### A survey of maximum atomic spin moment and volume per atom in crystals that contain cerium

For 7 crystals that contain cerium we collect here the maximum atomic spin moment and volume per atom, obtained from calculations with PBEsol in VASP.

| crystal | max. spin moment of an atom (μB) | volume per atom (Å³) |
|---|---|---|
| Ce2LuYO6 (P3m1) | 0.89 | 13.828 |
| LaCeMg2 (Heusler) | 0.79 | 28.504 |
| CeSb (rock salt) | 0.69 | 30.607 |
| CeAgSb2 (P4/nmm) | 0.53 | 24.082 |
| CeAuSb2 (P4/nmm) | 0.47 | 23.816 |
| CeCuSb2 (P4/nmm) | 0.42 | 22.553 |
| CeRu2Si2 (I4/mmm) | 0.23 | 16.563 |

In this table, the maximum atomic spin moment and the volume per atom show no clear relation to each other. Along CeCuSb2 0.42 μB, CeAgSb2 0.53 μB, CeAuSb2 0.47 μB, in which one element descends its group of the periodic table, the maximum atomic spin moment moves up and down rather than in one direction.